Exercise: maximum gap near the Fermi level and substitution energy for a set of point defects in crystals that contain oxygen

The values in the table were not taken from experiment but calculated with PBEsol in GPAW 26.7.0: they gave the maximum gap near the Fermi level and substitution energy of 13 point defects in crystals that contain oxygen.

| crystal | crystal structure | defect | max. gap near the Fermi level (eV) | substitution energy (eV) |
|---|---|---|---|---|
| BaTiO3 | R3m | V-doped, cell of 35 atoms | 1.702 | 2.6 |
| LaYO3 | P3m1 | Pb-doped, cell of 30 atoms | 2.848 | 7.0 |
| TaNbAl2O8 | Cm | Zn-doped, cell of 36 atoms | 3.284 | 6.1 |
| ZnO | P4_2/mnm | P-doped, cell of 32 atoms | 0.280 | 4.7 |
| YNbSi2O8 | I-4 | N-doped, cell of 24 atoms | 1.380 | 4.7 |
| MgZnCdO3 | Cm | Cl-doped, cell of 24 atoms | 0.631 | 2.1 |
| Mg2ZnO3 | P-3m1 | Bi-doped, cell of 24 atoms | 2.130 | 4.6 |
| MgZnO2 | C2/m | N-doped, cell of 32 atoms | 1.931 | 5.0 |
| Zr2HfGeO8 | I-4 | N-doped, cell of 24 atoms | 2.679 | 5.3 |
| Ba2ZrTiO6 | Fm-3m | Bi-doped, cell of 40 atoms | 0.973 | 7.8 |
| MgZn3O4 | P3m1 | Cd-doped, cell of 32 atoms | 0.923 | 3.5 |
| Sr2HfSnO6 | I4/m | Pb-doped, cell of 40 atoms | 3.018 | 3.0 |
| ZrTiPb2O6 | P4mm | Bi-doped, cell of 30 atoms | 2.136 | 1.5 |

The substitution energy was highest for Bi-doped Ba2ZrTiO6 and lowest for Bi-doped ZrTiPb2O6, with values of 7.8 eV and 1.5 eV. In this table, the substitution energy and the maximum gap near the Fermi level showed no clear relation to each other.

All defects were taken as neutral. Their energies referred to atoms exchanged with the pure elements.